A table of volume per atom and density of states near the Fermi level for crystals of space group P-3m1

We calculated the volume per atom and density of states near the Fermi level of 8 crystals of space group P-3m1 with r2SCAN+SOC, using the unnamed plane-wave code. The table shows the results.

```
crystal   volume per atom (Å³)  DOS within 0.2 eV of the Fermi level (states/eV per atom)
Y3Mg2In                   27.0                                                       0.81
Zr3C2N                    12.8                                                       0.17
In3Rh2                    19.2                                                       0.62
ZrTa2C3                   11.7                                                       0.27
In2AuSb3                  26.7                                                       0.48
Y3Mg2Sn                   26.7                                                       0.60
Ti3C2N                     9.9                                                       0.22
Hf3C2N                    12.2                                                       0.15
```

As a tendency, the density of states near the Fermi level increases with the volume per atom, so crystals with a larger volume per atom mostly show a higher density of states near the Fermi level. Zr3C2N goes against this tendency: its volume per atom is larger than that of ZrTa2C3 (12.8 Å³ against 11.7 Å³), yet its density of states near the Fermi level is lower (0.17 states/eV per atom against 0.27 states/eV per atom). For Ti3C2N 0.22 states/eV per atom, Zr3C2N 0.17 states/eV per atom, Hf3C2N 0.15 states/eV per atom, one element goes down its group from crystal to crystal, and each step lowers the density of states near the Fermi level. Grouping the crystals shows that the 4 which contain carbon reach a mean density of states near the Fermi level of 0.20 states/eV per atom, against 0.63 states/eV per atom for the others. Y3Mg2In and In2AuSb3 have nearly the same volume per atom (27.0 Å³ and 26.7 Å³) but clearly different densities of states near the Fermi level (0.81 states/eV per atom and 0.48 states/eV per atom).